We have now calculated the surface energy and band gap for 10 films that contain iodine, using PBE in VASP, and the results are collected in the table.

| crystal | crystal structure | film | surface energy (J/m²) | band gap (eV) |
|---|---|---|---|---|
| ScCu2IN2(100) | I-4m2 | 6.1 Å | 0.57 | 0.00 |
| NiHI(11-20) | P6_3/mmc | 8.8 Å | 0.23 | 0.00 |
| AlCu2IN2(100) | I-4m2 | 5.7 Å | 0.64 | 0.00 |
| Hg2As3I(001) | C2/c | 12.5 Å | 0.42 | 0.00 |
| LiGaAsI(11-20) | R3m | 6.2 Å | 0.36 | 0.91 |
| SrI2(001) | Pnma | 8.5 Å | 0.31 | 2.30 |
| LiPbIO(010) | C2/m | 8.1 Å | 0.19 | 2.72 |
| Li2ICl(11-20) | R-3m | 10.0 Å | 0.14 | 3.60 |
| Li2HIO(001) | Pnma | 13.2 Å | 0.19 | 3.76 |
| RbNaICl(110) | P4mm | 9.7 Å | 0.10 | 3.84 |

Where the band gap is larger, the surface energy is usually lower. The trend does not hold for LiGaAsI(11-20) compared with NiHI(11-20). With 0.91 eV against 0.00 eV, LiGaAsI(11-20) has the larger band gap, but its surface energy of 0.36 J/m² is higher than that of NiHI(11-20), which is 0.23 J/m².